## Worked example: surface energy and mean nearest-neighbour distance for films that contain beryllium

We consider 8 films that contain beryllium. For each of them, surface energy and mean nearest-neighbour distance were calculated with SevenNet-0, using SevenNet.

| crystal | crystal structure | film | surface energy (J/m²) | mean nearest-neighbour distance (Å) |
|---|---|---|---|---|
| BePdF6(11-20) | R-3 | 4.8 Å | 0.14 | 1.69 |
| CaTiBePb2(100) | P4/nmm | 4.5 Å | 0.59 | 2.68 |
| BeSnP2(110) | I-42d | 7.6 Å | 0.72 | 2.24 |
| ZnBe3O4(110) | Amm2 | 5.1 Å | 0.99 | 1.59 |
| BeO(10-10) | wurtzite | 7.0 Å | 1.21 | 1.57 |
| BeFeNi2(110) | P4/mmm | 5.4 Å | 2.09 | 2.30 |
| BeSiN2(110) | I-42d | 10.1 Å | 2.24 | 1.72 |
| BeNi(110) | CsCl type | 3.7 Å | 2.24 | 2.15 |

Take BePdF6(11-20) (mean nearest-neighbour distance 1.69 Å) and BeSiN2(110) (mean nearest-neighbour distance 1.72 Å). These values are close. The surface energies, 0.14 J/m² and 2.24 J/m², are not. Plotting the surface energy against the mean nearest-neighbour distance would give a scattered picture. In this table the two show no clear connection.